This table contains calculated values of volume per atom and density for 6 crystals that contain gold. The calculations used revPBE and were carried out in VASP.

```
crystal	volume per atom (Å³)	density (g/cm³)
GaFe2Au (P4/mmm)	14.420	10.9
GaAuMo2 (P4/mmm)	16.116	11.8
GaAuRu2 (P4/mmm)	15.149	12.8
GaAuRe2 (P4/mmm)	15.444	17.2
AuW (CsCl type)	16.920	18.7
AuPt3 (Cu3Au type)	16.346	19.9
```

The largest value of density is found for AuPt3, the smallest for GaFe2Au. The two values are 19.9 g/cm³ and 10.9 g/cm³. On the whole, volume per atom follows density. Entries with a higher density mostly show a larger volume per atom.

The tendency does not hold for GaAuRu2 compared with GaAuMo2. Although the density of GaAuRu2 is higher (12.8 g/cm³ against 11.8 g/cm³), its volume per atom, 15.149 Å³, is smaller than the 16.116 Å³ of GaAuMo2. The density follows from two quantities: mean atomic mass and volume per atom. Dividing the first, in u, by the second, in Å³, and multiplying by 1.6605 yields the density in g/cm³.